**The net spin moments per atom of crystals of space group C2/m**

Using GPAW and PBE, we obtained the net spin moments per atom of 8 crystals of space group C2/m, listed in the table that follows. Before the calculations reported here, each structure was relaxed with PBEsol. The mean atomic mass needs no calculation beyond the formula of each crystal.

\begin{tabular}{lrr}
\hline
crystal & mean atomic mass (u) & net moment per atom (μB) \\
\hline
Mn3Hg2O8 & 53.4 & 0.69 \\
Mn3Zn2O8 & 32.6 & 0.69 \\
LiFeS2O8 & 21.2 & 0.42 \\
Sr2RuBiO6 & 58.1 & 0.30 \\
CoNi2Sn2S2 & 68.3 & 0.15 \\
Ni2Rh3Ru & 87.9 & 0.13 \\
MnPd & 80.7 & 0.00 \\
CrAgS2 & 56.0 & 0.00 \\
\hline
\end{tabular}

On the whole, the mean atomic mass falls as the net spin moment per atom rises. Compare CoNi2Sn2S2 and CrAgS2. CoNi2Sn2S2 has the larger net spin moment per atom, 0.15 μB against 0.00 μB, yet the mean atomic mass of CoNi2Sn2S2, at 68.3 u, is higher than the 56.0 u of CrAgS2. Of the crystals listed, 4 contain oxygen. Their net spin moment per atom averages 0.52 μB, against 0.07 μB for the remaining ones.